## Table of densities of states near the Fermi level for crystals of space group Pmn2_1

For 7 crystals of space group Pmn2_1, the table gives the densities of states near the Fermi level as calculated with PW91. The calculations were run in SIESTA 5.4.2. The crystal structures used here were relaxed beforehand with PBE. Unlike the other columns, the mean atomic mass needs no calculation, since it is fixed by the formula alone.

```json
[
  {"crystal": "ZrTiSi2", "mean atomic mass (u)": 48.8, "DOS within 0.2 eV of the Fermi level (states/eV per atom)": 0.299},
  {"crystal": "TiIrSi2", "mean atomic mass (u)": 74.1, "DOS within 0.2 eV of the Fermi level (states/eV per atom)": 0.529},
  {"crystal": "TiNbB2", "mean atomic mass (u)": 40.6, "DOS within 0.2 eV of the Fermi level (states/eV per atom)": 0.389},
  {"crystal": "ZrPtSi2", "mean atomic mass (u)": 85.6, "DOS within 0.2 eV of the Fermi level (states/eV per atom)": 0.274},
  {"crystal": "GaCuS2", "mean atomic mass (u)": 49.3, "DOS within 0.2 eV of the Fermi level (states/eV per atom)": 0.024},
  {"crystal": "ZrPtGe2", "mean atomic mass (u)": 107.9, "DOS within 0.2 eV of the Fermi level (states/eV per atom)": 0.404},
  {"crystal": "NiPdGe2", "mean atomic mass (u)": 77.6, "DOS within 0.2 eV of the Fermi level (states/eV per atom)": 0.332}
]
```

In this table, the mean atomic mass and the density of states near the Fermi level show no clear relation to each other. At 0.529 states/eV per atom, the density of states near the Fermi level of TiIrSi2 is the highest in this set, while GaCuS2 has the lowest density of states near the Fermi level, 0.024 states/eV per atom.